Calculated substitution energy and change in volume per atom of point defects in crystals that contain aluminium

Below are 13 point defects in crystals that contain aluminium. Their substitution energy and change in volume per atom come from calculations with PET-MAD-S 1.6 in UPET.

```
crystal	crystal structure	defect	substitution energy (eV)	change in volume (%)
AlGa3O6	R3	In-doped, cell of 40 atoms	4.297	3.0
AlN	wurtzite	In-doped, cell of 36 atoms	3.558	2.5
Al2Ga4PN5	P3m1	Zn-doped, cell of 48 atoms	2.889	0.7
Al6CoNiCu2	P3m1	Cd-doped, cell of 30 atoms	1.664	2.8
AlRu	CsCl type	Sb-doped, cell of 32 atoms	1.643	2.3
AlGaAsN	R3m	Hg-doped, cell of 28 atoms	1.562	2.5
Al2Ga4As5N	Pm	Sn-doped, cell of 24 atoms	1.073	2.5
Al2SbAs	P-4m2	Ge-doped, cell of 32 atoms	1.042	0.0
Zr6AlSn	Pm-3	Zn-doped, cell of 32 atoms	0.705	-0.4
Al3Cu2	I4/mmm	Cd-doped, cell of 25 atoms	0.651	1.8
YAl3	Cu3Au type	Pb-doped, cell of 32 atoms	0.467	1.9
Al3Ag	C2/m	Cd-doped, cell of 36 atoms	0.328	0.6
Hf3Nb3Al2C4	P-3m1	N-doped, cell of 36 atoms	-0.776	-0.2
```

In most cases, a larger change in volume per atom goes with a higher substitution energy. There may be exceptions. Compare Sn-doped Al2Ga4As5N with Zn-doped Al2Ga4PN5. The change in volume per atom is larger for Sn-doped Al2Ga4As5N (2.5 %) than for Zn-doped Al2Ga4PN5 (0.7 %). But the substitution energy of Sn-doped Al2Ga4As5N (1.073 eV) is lower than that of Zn-doped Al2Ga4PN5 (2.889 eV). In the table, the change in volume per atom ranges from -0.4 % for Zn-doped Zr6AlSn to 3.0 % for In-doped AlGa3O6. So In-doped AlGa3O6 has the largest change in volume per atom and Zn-doped Zr6AlSn the smallest change in volume per atom. The defect energies are for neutral defects. Atoms are exchanged with the pure elements.